**Values of band gap, volume per atom and effective hole mass calculated for crystals of space group P3m1**

Below are the band gap, volume per atom and effective hole mass of 9 crystals of space group P3m1, obtained from PBEsol calculations in VASP.

| crystal | band gap (eV) | volume per atom (Å³) | hole mass (mₑ) |
|---|---|---|---|
| ScInBN3 | 1.109 | 9.707 | 0.64 |
| ScAlGa2N4 | 2.586 | 11.843 | 0.78 |
| Rb2KNb3O9 | 2.293 | 13.207 | 1.68 |
| CaZn3S4 | 1.907 | 21.533 | 0.63 |
| YAlP2 | 1.248 | 25.148 | 1.19 |
| Mg3Zn2CdSe6 | 1.218 | 25.211 | 0.43 |
| CaMg2BiAs | 0.554 | 26.106 | 0.17 |
| Hf2TiSnO8 | 3.803 | 28.070 | 1.57 |
| Mg2Pb2SeS3 | 1.536 | 28.700 | 1.14 |

Crystals with a larger effective hole mass tend to have a larger band gap as well. YAlP2 is an exception: its effective hole mass is larger than that of ScAlGa2N4 (1.19 mₑ against 0.78 mₑ), yet its band gap is smaller (1.248 eV against 2.586 eV).

PBEsol usually gives band gaps below the measured values.